### Minimum direct gaps across crystals that contain nitrogen

This section reports the minimum direct gaps of 13 crystals that contain nitrogen. The values were computed at the TPSS level using VASP. Structural relaxation preceded these calculations and was done with PBEsol. The mean atomic mass is determined by the formula and does not depend on the calculations.

```
crystal	structure	mean atomic mass (u)	minimum direct gap (eV)
GaInN2	P3m1	53	0.28
Sc3Al2N5	I4/mmm	26	0.31
Sc2AlN3	Cmc2_1	26	0.83
AlGaAsN	I2_12_12_1	46	1.44
ScInN2	C2/m	47	1.45
Y2ScInN4	R-3m	49	1.52
Sc4InBN6	Cm	32	1.64
AlGa7N8	P-4m2	39	1.91
CaScTlN2	R3m	63	2.05
Si2Ge3SnN8	Pm	36	2.26
YAl2GaN4	P-42m	34	2.55
GaAlN2	P-4m2	31	2.81
MgHfAl4N6	Cm	33	3.89
```

The minimum direct gap ranges from 0.28 eV for GaInN2 to 3.89 eV for MgHfAl4N6. In this table, the minimum direct gap and the mean atomic mass show no clear relation.